**Sheets that contain sulfur: calculated band gap, ionisation energy and electron affinity**

For 6 sheets that contain sulfur, the band gap, ionisation energy and electron affinity were determined by calculation. The method was HSE06@PBE and the code was GPAW. Structural relaxation was carried out beforehand at the PBE+D3(BJ) level.

| crystal | form | band gap (eV) | ionisation energy (eV) | electron affinity (eV) |
|---|---|---|---|---|
| HfS2 | single layer | 2.1 | 6.90 | 4.76 |
| Zr2HfS6 | 2 layers | 2.0 | 6.89 | 4.90 |
| ZrHf2Se4S2 | single layer | 1.4 | 6.08 | 4.66 |
| Ga2In2TeS3 | 2 layers | 1.7 | 5.82 | 4.07 |
| In6TeSe4S | single layer | 1.8 | 5.67 | 3.89 |
| Bi4Te4SeS | 2 layers | 0.8 | 5.22 | 4.40 |

In broad terms, the electron affinity tends to be larger where the ionisation energy is higher. HfS2 and Zr2HfS6 run counter to this tendency. The ionisation energy of HfS2 (6.90 eV) exceeds that of Zr2HfS6 (6.89 eV), whereas the electron affinity of HfS2 (4.76 eV) is smaller than that of Zr2HfS6 (4.90 eV). The electron affinity is largest for Zr2HfS6, at 4.90 eV, and smallest for In6TeSe4S, at 3.89 eV.